Calculated formation energy, mean nearest-neighbour distance and effective electron mass for crystals that contain sodium

This table covers 13 crystals that contain sodium. Their formation energy, mean nearest-neighbour distance and effective electron mass were calculated in GPAW 26.7.0 at the PBEsol level.

| crystal | formation energy (eV/atom) | mean nearest-neighbour distance (Å) | electron mass (mₑ) |
|---|---|---|---|
| Na2TeO3 (P-3) | −1.50 | 2.0588 | 1.10 |
| Cs2NaTaS4 (Fddd) | −1.24 | 2.6465 | 1.42 |
| NaAg3I4 (P-43m) | −0.59 | 2.8361 | 0.21 |
| Na2LiSb (P6_3mc) | −0.44 | 2.9158 | 0.10 |
| Cs2NaF3 (P-3m1) | −2.58 | 2.7231 | 0.42 |
| NaTi2BiO6 (I-42m) | −2.45 | 2.0518 | 0.91 |
| NaAlTe2 (I-42d) | −0.62 | 2.7366 | 0.20 |
| NaAgCl2 (R-3m) | −1.13 | 2.7481 | 0.34 |
| Na2CuCl3 (P-3m1) | −1.31 | 2.6570 | 0.36 |
| RbNaTiO3 (C2/c) | −2.47 | 2.0889 | 1.83 |
| Na2HgSnSe3S (Cm) | −0.61 | 2.6078 | 0.13 |
| NaMnF3 (cubic perovskite) | −2.30 | 2.2493 | 0.55 |
| NaAgB2H8 (P3m1) | −0.09 | 1.3704 | 0.66 |

Across the table, effective electron mass and mean nearest-neighbour distance mostly move in opposite directions, a larger effective electron mass usually meaning a smaller mean nearest-neighbour distance. Compare Cs2NaTaS4 and NaAgB2H8: Cs2NaTaS4 has the larger effective electron mass, 1.42 mₑ against 0.66 mₑ, yet its mean nearest-neighbour distance of 2.6465 Å is larger than the 1.3704 Å found for NaAgB2H8. Likewise, the mean nearest-neighbour distance of Cs2NaF3 is larger than that of Na2HgSnSe3S (2.7231 Å against 2.6078 Å), even though Cs2NaF3 has the larger effective electron mass, 0.42 mₑ compared with 0.13 mₑ. In this set, the effective electron mass is largest for RbNaTiO3 (1.83 mₑ) and smallest for Na2LiSb (0.10 mₑ).